## Table: volume per atom, longitudinal speed of sound, Poisson's ratio and Debye temperature of crystals of space group R3m that contain tin

Here are volume per atom, longitudinal speed of sound, Poisson's ratio and Debye temperature for 11 crystals of space group R3m that contain tin. None of these are measured. They were calculated with PET-OMat-S in UPET.

```json
[
  {"crystal": "AgPd3Sn", "volume per atom (Å³)": 17.7, "longitudinal speed of sound (km/s)": 3.4, "Poisson's ratio": 0.44, "elastic Debye temperature (K)": 143.5},
  {"crystal": "Hf2NiPtSn2", "volume per atom (Å³)": 20.4, "longitudinal speed of sound (km/s)": 4.4, "Poisson's ratio": 0.27, "elastic Debye temperature (K)": 299.2},
  {"crystal": "Ge5Sn2C", "volume per atom (Å³)": 23.4, "longitudinal speed of sound (km/s)": 4.5, "Poisson's ratio": 0.24, "elastic Debye temperature (K)": 301.1},
  {"crystal": "NiSnAs2", "volume per atom (Å³)": 23.4, "longitudinal speed of sound (km/s)": 3.8, "Poisson's ratio": 0.40, "elastic Debye temperature (K)": 188.3},
  {"crystal": "CuSnTeSe", "volume per atom (Å³)": 23.6, "longitudinal speed of sound (km/s)": 3.5, "Poisson's ratio": 0.36, "elastic Debye temperature (K)": 189.9},
  {"crystal": "SiGe3Sn3C", "volume per atom (Å³)": 23.9, "longitudinal speed of sound (km/s)": 4.4, "Poisson's ratio": 0.27, "elastic Debye temperature (K)": 281.9},
  {"crystal": "Sn4Se3S5", "volume per atom (Å³)": 25.6, "longitudinal speed of sound (km/s)": 3.8, "Poisson's ratio": 0.23, "elastic Debye temperature (K)": 253.5},
  {"crystal": "GeSnTeS", "volume per atom (Å³)": 27.2, "longitudinal speed of sound (km/s)": 3.1, "Poisson's ratio": 0.26, "elastic Debye temperature (K)": 197.5},
  {"crystal": "Ge7Sn3", "volume per atom (Å³)": 27.7, "longitudinal speed of sound (km/s)": 4.0, "Poisson's ratio": 0.26, "elastic Debye temperature (K)": 249.4},
  {"crystal": "CsRb3Au7Sn2", "volume per atom (Å³)": 32.1, "longitudinal speed of sound (km/s)": 2.4, "Poisson's ratio": 0.36, "elastic Debye temperature (K)": 119.5},
  {"crystal": "SiSn2Pb", "volume per atom (Å³)": 34.0, "longitudinal speed of sound (km/s)": 3.3, "Poisson's ratio": 0.27, "elastic Debye temperature (K)": 191.8}
]
```

As a rule, a higher Poisson's ratio comes with a lower Debye temperature. The rule is not strict. Hf2NiPtSn2 and GeSnTeS are one exception. The Poisson's ratio of Hf2NiPtSn2 is higher (0.27 against 0.26). But its Debye temperature is higher (299.2 K against 197.5 K). A further exception is SiGe3Sn3C compared with Ge7Sn3. SiGe3Sn3C has a higher Poisson's ratio (0.27 vs. 0.26), but its Debye temperature is higher (281.9 K vs. 249.4 K).